## Elastic constant C13 and formation energy computed for a set of crystals of space group P-3m1

For 7 crystals of space group P-3m1, the elastic constant C13 and formation energy were calculated with PET-OMAD-S in UPET and are given in the table.

\begin{tabular}{lrr}
\hline
crystal & C13 (GPa) & formation energy (eV/atom) \\
\hline
LiAuSn2 & 15.40 & -0.3097 \\
CaAl2Ga2 & 35.24 & -0.1789 \\
GeSn2Te2Se & 40.53 & -0.2760 \\
Cd3Pd2 & 60.02 & -0.2954 \\
ZnAl2Pt & 61.38 & -0.4263 \\
Zr4Al2CN & 71.94 & -0.9682 \\
HfW2Mo3N6 & 223.66 & -0.6713 \\
\hline
\end{tabular}

As a tendency, the formation energy and the elastic constant C13 move in opposite directions. An exception appears when GeSn2Te2Se is compared with LiAuSn2. With a formation energy of -0.2760 eV/atom against -0.3097 eV/atom, GeSn2Te2Se has the higher formation energy, while its elastic constant C13 (40.53 GPa) is higher than that of LiAuSn2 (15.40 GPa). CaAl2Ga2 has the highest formation energy in the set, -0.1789 eV/atom, while Zr4Al2CN has the lowest formation energy, -0.9682 eV/atom.